Crystals of four elements: calculated band gaps

We calculated band gaps for 7 crystals of four elements. The method was SOGGA, and the program was VASP. Structure relaxation was done separately, with HSE06. No calculation was needed for the mean atomic mass. The formula gives it.

| crystal | mean atomic mass (u) | band gap (eV) |
|---|---|---|
| AlGaCu2O4 (P2/m) | 36.0 | 1.409 |
| Mg2ZnCdO4 (P3m1) | 36.3 | 0.741 |
| AlInCu2O4 (P2/m) | 41.6 | 1.048 |
| Mg2Zn2HgSe5 (I-4m2) | 77.5 | 0.835 |
| Zn4CdTeSe4 (R3m) | 81.7 | 0.000 |
| ZnCd2Hg2S5 (Cm) | 85.2 | 0.393 |
| Mg2CdHgTe4 (P3m1) | 109.0 | 0.531 |

On the whole, the mean atomic mass drops as the band gap rises. The tendency does not hold for Mg2CdHgTe4 and Zn4CdTeSe4. Mg2CdHgTe4 has a larger band gap (0.531 eV vs. 0.000 eV). Its mean atomic mass is nonetheless higher (109.0 u vs. 81.7 u).